Point defects in crystals that contain tungsten: distance to the site's neighbours and density of states near the Fermi level

The table collects r2SCAN results from GPAW for the distance to the site's neighbours and density of states near the Fermi level of 12 point defects in crystals that contain tungsten.

```
crystal,crystal structure,defect,mean distance to neighbours (Å),DOS within 0.4 eV of the Fermi level (states/eV per atom)
W2MoC3,P-6m2,16.7% P,2.4159,0.21
WSi3C4,P3m1,16.7% Al,1.9928,0.26
NbWSe4,–,"25% Bi, sheet",2.8302,0.28
TaWMo2Si8,Pmmm,12.5% In,2.7825,0.29
TiTa3W2N6,P3m1,16.7% P,2.4227,0.30
Ta2W3CN4,P-6m2,25% O,2.4104,0.30
WMoSi3Ge,P4mm,"Pb-doped, cell of 24 atoms",2.8293,0.32
TaWMo2P4,Pmm2,25% B,2.3647,0.38
WB2,P6_3/mmc,12.5% Al,2.1487,0.39
WMo,CsCl type,25% Nb,2.7508,0.47
TiWSi2,P-6m2,25% Ga,2.8361,0.52
TaWMo2,P2/m,25% Ti,2.7724,0.56
```

Knowing the distance to the site's neighbours of a crystal here says little about its density of states near the Fermi level. The density of states near the Fermi level separates TaWMo2Si8 with 12.5% In (0.29 states/eV per atom) clearly from WMo with 25% Nb (0.47 states/eV per atom), even though their values of distance to the site's neighbours are nearly equal at 2.7825 Å and 2.7508 Å.